### Calculated formation energy and density of crystals of four elements

We calculated the formation energy and density of 10 crystals of four elements with PBEsol in VASP 6.6.1. The results are collected in the table. The column with the mean atomic mass follows from the formula alone. Calculations of this kind cannot tell whether each of these crystals can be prepared, and some of them exist only on paper.

| crystal | structure | mean atomic mass (u) | formation energy (eV/atom) | density (g/cm³) |
|---|---|---|---|---|
| Au3Pd2Si3Bi2 | P2/m | 130.60 | -0.08 | 11.3 |
| Lu6ZnInC2 | P4/mmm | 125.40 | -0.47 | 10.0 |
| Pb5TeSe2S2 | R-3m | 138.57 | -0.50 | 8.2 |
| MgZnHgSe3 | P3m1 | 87.86 | -0.54 | 7.1 |
| ZrHf4W3C8 | Cm | 90.80 | -0.62 | 13.2 |
| TiVW2S8 | Cmm2 | 60.25 | -0.75 | 5.6 |
| Al4Co2PtRu | Cmmm | 65.24 | -0.76 | 8.7 |
| Mg3Cd3Se2S4 | P3m1 | 58.03 | -0.96 | 3.9 |
| AlCuSO | R3m | 34.65 | -1.10 | 4.7 |
| Ba2SrZr3O9 | P4/mmm | 52.00 | -3.38 | 5.9 |

The formation energy and the mean atomic mass tend to rise together: a higher formation energy usually comes with a higher mean atomic mass. Au3Pd2Si3Bi2 and Pb5TeSe2S2 run against this tendency. The formation energy is -0.08 eV/atom for Au3Pd2Si3Bi2 and -0.50 eV/atom for Pb5TeSe2S2, but the mean atomic mass of Au3Pd2Si3Bi2, 130.60 u, is lower than that of Pb5TeSe2S2, 138.57 u. Among these crystals, the formation energy is highest for Au3Pd2Si3Bi2, at -0.08 eV/atom, and lowest for Ba2SrZr3O9, at -3.38 eV/atom.